## A table of density and mean nearest-neighbour distance for crystals of space group Pmmn

For this part of the report we calculated the density and mean nearest-neighbour distance of 6 crystals of space group Pmmn using PET-OMat-S in UPET 0.3.1, and the results are collected in the table. Unlike the other columns, the mean atomic mass is taken from the formula and not from the calculations.

```
crystal  density (g/cm³)  mean atomic mass (u)  mean nearest-neighbour distance (Å)
ScAlN2              4.13                 24.99                               2.0851
ScGaN2              5.54                 35.67                               2.1536
Ti3Si               4.56                 42.92                               2.6950
ScInN2              6.35                 46.95                               2.2644
GaSb                6.59                 95.74                               2.8997
RhIr               17.19                147.56                               2.7068
```

Crystals with a higher mean atomic mass mostly also have a higher density. One case that goes against this is Ti3Si compared with ScGaN2. With a mean atomic mass of 42.92 u against 35.67 u, Ti3Si has the higher mean atomic mass, but its density of 4.56 g/cm³ is lower than the 5.54 g/cm³ of ScGaN2. Ti3Si is less dense than ScGaN2 because its volume per atom of 15.6 Å³ is larger than the 10.7 Å³ of ScGaN2. The bigger volume more than cancels out the heavier atoms. We can follow a single element down its group in ScAlN2 4.13 g/cm³, ScGaN2 5.54 g/cm³, ScInN2 6.35 g/cm³. The density increases at each step.